## Computed shear modulus and volume per atom for a set of crystals of space group C2/m

For each of 12 crystals of space group C2/m, the shear modulus and volume per atom were calculated using PET-MAD-S 1.6 as implemented in UPET 0.3.1, and the results are collected in the following table.

```
crystal      shear modulus (GPa)  volume per atom (Å³)
In4TeS3                       16                26.973
Zn3Sb2S2Cl8                   14                24.237
Y2AlGe2Sn                     41                21.925
Sr2ZrAs4C                     28                21.728
Zr2NbV2Re                     57                17.785
TaW6                         117                16.191
Hf3CN2                       156                11.938
Mg2CdC3N6                     38                11.631
HfTaMoC3                     138                11.187
Ta5VC6                       147                10.781
Li2PdPt2SN8                   59                10.696
Si2GeSnO8                    157                 9.181
```

In4TeS3 shows the largest volume per atom of all entries, 26.973 Å³. At the other end of the range lies Si2GeSnO8, with 9.181 Å³. The shear modulus and the volume per atom are inversely correlated in this set: a higher shear modulus is mostly accompanied by a smaller volume per atom.

A comparison of Hf3CN2 and Li2PdPt2SN8 runs against this tendency. Hf3CN2 has the higher shear modulus of the two (156 GPa against 59 GPa), while its volume per atom (11.938 Å³) is larger than that of Li2PdPt2SN8 (10.696 Å³). Of the crystals listed, 3 contain nitrogen. Their volume per atom averages 11.422 Å³, whereas the remaining crystals average 17.776 Å³.